Scope: 8 films with (001) faces. Quantities: electron affinity, surface energy and minimum direct gap. All were calculated with PBEsol in GPAW.

\begin{tabular}{lrrrrr}
\hline
crystal & crystal structure & film & electron affinity (eV) & surface energy (J/m²) & minimum direct gap (eV) \\
\hline
MgF2(001) & rutile & 13.7 Å & 1.7 & 1.029 & 6.1 \\
Co2SbAsSe2(001) & P2\_1 & 17.4 Å & 4.6 & 1.084 & 0.3 \\
K4NaCl5(001) & I4/m & 12.3 Å & 1.3 & 0.126 & 5.0 \\
CaS(001) & rock salt & 14.1 Å & 2.6 & 0.491 & 2.3 \\
BaO2(001) & I4/mmm & 16.9 Å & 2.3 & 0.293 & 2.1 \\
SrH2(001) & Pnma & 7.2 Å & 1.4 & 0.617 & 3.0 \\
NaCl(001) & rock salt & 14.0 Å & 1.7 & 0.166 & 5.0 \\
PtS2(001) & Pnnm & 7.4 Å & 4.4 & 0.219 & 1.4 \\
\hline
\end{tabular}

The electron affinity ranges from 1.3 eV for K4NaCl5(001) to 4.6 eV for Co2SbAsSe2(001). In most cases, a larger minimum direct gap goes with a smaller electron affinity. Compare MgF2(001) and K4NaCl5(001). Minimum direct gap: 6.1 eV and 5.0 eV. Electron affinity: 1.7 eV and 1.3 eV. So MgF2(001) has the larger minimum direct gap but the larger electron affinity.